### Computed Poisson's ratio and maximum zone-centre phonon frequency without LO shift for crystals that contain nitrogen

The following table contains calculated Poisson's ratio and maximum zone-centre phonon frequency without LO shift for 13 crystals that contain nitrogen. The calculations were done with SevenNet-l3i5 in SevenNet.

| crystal | Poisson's ratio | max. phonon at Γ, no LO shift (cm⁻¹) |
|---|---|---|
| Cr3InN4 (Pm-3m) | 0.31 | 588.8 |
| ZrHfNb2VN5 (Imm2) | 0.37 | 577.0 |
| NbMoN (P3m1) | 0.38 | 435.9 |
| Ti3GaN2 (P6_3/mmc) | 0.30 | 593.0 |
| NbMo3CN3 (P3m1) | 0.35 | 686.9 |
| Y2GaN3 (P3m1) | 0.42 | 606.1 |
| SrMg2N2 (P4mm) | 0.37 | 575.2 |
| Sc2AlGaN4 (Pm) | 0.34 | 686.3 |
| Lu3In2N5 (C2/m) | 0.27 | 544.5 |
| Si4GeSnN8 (P1) | 0.29 | 950.8 |
| Zr3Ge3N8 (C2) | 0.32 | 821.6 |
| TiMoN2 (Pmm2) | 0.32 | 571.0 |
| AlGaInN3 (P2_1) | 0.28 | 670.9 |

The Poisson's ratio ranges from 0.27 for Lu3In2N5 to 0.42 for Y2GaN3. For these crystals, knowing the Poisson's ratio says little about the maximum zone-centre phonon frequency without LO shift. Of the crystals in the table, 3 contain indium. Their mean Poisson's ratio is 0.29, while that of the others is 0.35.